Calculations with PBEsol, carried out in VASP, provided the work function, surface energy, mean nearest-neighbour distance and density of states near the Fermi level of the 8 films that contain silicon given in the table.

| crystal | crystal structure | film | work function (eV) | surface energy (J/m²) | mean nearest-neighbour distance (Å) | DOS within 0.2 eV of the Fermi level (states/eV per atom) |
|---|---|---|---|---|---|---|
| HfPtSi2(010) | Pmc2_1 | 6.8 Å | 3.43 | 2.7 | 2.502 | 0.676 |
| CaSi2(11-20) | CdI2 type | 9.7 Å | 3.99 | 0.9 | 2.609 | 0.261 |
| PdSi(010) | Pnma | 3.5 Å | 4.66 | 1.6 | 2.328 | 0.494 |
| PtIrSi2(010) | P2_1/m | 3.5 Å | 4.71 | 1.7 | 2.350 | 0.507 |
| HfCoIrSi2(110) | Cmme | 4.8 Å | 4.74 | 2.2 | 2.341 | 0.947 |
| CoNiMoSi3(11-20) | R3m | 3.8 Å | 4.87 | 1.9 | 2.278 | 0.989 |
| NiPd2IrSi2(11-20) | P3m1 | 5.9 Å | 4.89 | 2.0 | 2.347 | 0.504 |
| CoSi2(111) | fluorite | 12.3 Å | 5.07 | 1.7 | 2.281 | 0.520 |

The mean nearest-neighbour distance ranges from 2.278 Å for CoNiMoSi3(11-20) to 2.609 Å for CaSi2(11-20). The work functions and mean nearest-neighbour distances in the table are broadly anticorrelated: crystals with a larger work function mostly show a smaller mean nearest-neighbour distance. Counter to this tendency, the mean nearest-neighbour distance of NiPd2IrSi2(11-20) (2.347 Å) is larger than that of PdSi(010) (2.328 Å), even though the work function of NiPd2IrSi2(11-20) is larger (4.89 eV vs 4.66 eV).